### Crystals that contain indium: Sommerfeld coefficient and maximum instantaneous d-shell moment

Calculations with PBEsol+DMFT in w2dynamics give the Sommerfeld coefficient and maximum instantaneous d-shell moment for the 10 crystals that contain indium in the table below. Before these calculations, the structures were relaxed with a different method, r2SCAN. The calculations assume a paramagnet at 600 K.

| crystal | Sommerfeld coefficient γ (mJ/(K²·mol of atoms)) | max. instantaneous moment of a d shell (μB) |
|---|---|---|
| InCuPd2 (I4/mmm) | 0.60 | 0.66 |
| In6Ni (P4/mmm) | 1.12 | 0.94 |
| InNiBi (half-Heusler) | 1.15 | 0.95 |
| InNi (CsCl type) | 1.21 | 0.93 |
| In3Ru2Pb (Pmmm) | 1.54 | 1.46 |
| In2Ni3Sn (P6/mmm) | 1.88 | 0.98 |
| InNiAu2 (I-4m2) | 1.88 | 0.98 |
| Ti2In5 (P4/mbm) | 2.19 | 1.70 |
| InCo3C (Pm-3m) | 2.27 | 1.45 |
| Ti6InSn (Pm-3) | 5.36 | 1.69 |

In most of the table, the maximum instantaneous d-shell moment grows with the Sommerfeld coefficient, so that a larger Sommerfeld coefficient tends to come with a larger maximum instantaneous d-shell moment. In2Ni3Sn and In3Ru2Pb go against the tendency. Although the Sommerfeld coefficient of In2Ni3Sn is larger (1.88 mJ/(K²·mol of atoms) versus 1.54 mJ/(K²·mol of atoms)), its maximum instantaneous d-shell moment is smaller than that of In3Ru2Pb (0.98 μB versus 1.46 μB). The Sommerfeld coefficient is largest for Ti6InSn, at 5.36 mJ/(K²·mol of atoms), and smallest for InCuPd2, at 0.60 mJ/(K²·mol of atoms).